This memo collects calculated elastic constant C44, volume per atom, transverse speed of sound and shear modulus for 6 crystals of four elements. The calculations were run with r2SCAN in the unnamed code.

| crystal | structure | C44 (GPa) | volume per atom (Å³) | transverse speed of sound (km/s) | shear modulus (GPa) |
|---|---|---|---|---|---|
| K3NaTe2O8 | P-3m1 | 9.68 | 17.3 | 2.1 | 15.6 |
| Ca3La3CdPb | R-3m | 19.37 | 33.0 | 1.9 | 18.9 |
| Ga2CuPSe2 | I-4m2 | 49.34 | 21.3 | 2.7 | 38.3 |
| TiAlRuW | F-43m | 88.52 | 15.0 | 2.4 | 60.4 |
| Hf2NbC2N | P3m1 | 201.35 | 11.8 | 4.1 | 190.1 |
| TiNb2MoN4 | P3m1 | 218.09 | 10.4 | 5.2 | 209.7 |

Of the crystals in the table, Ca3La3CdPb has the largest volume per atom, at 33.0 Å³, and TiNb2MoN4 has the smallest, at 10.4 Å³. In most cases, a larger volume per atom goes together with a lower transverse speed of sound. Compare Ga2CuPSe2 and K3NaTe2O8: the volume per atom is larger for Ga2CuPSe2 (21.3 Å³ as opposed to 17.3 Å³), yet the transverse speed of sound of Ga2CuPSe2 is higher, at 2.7 km/s against 2.1 km/s.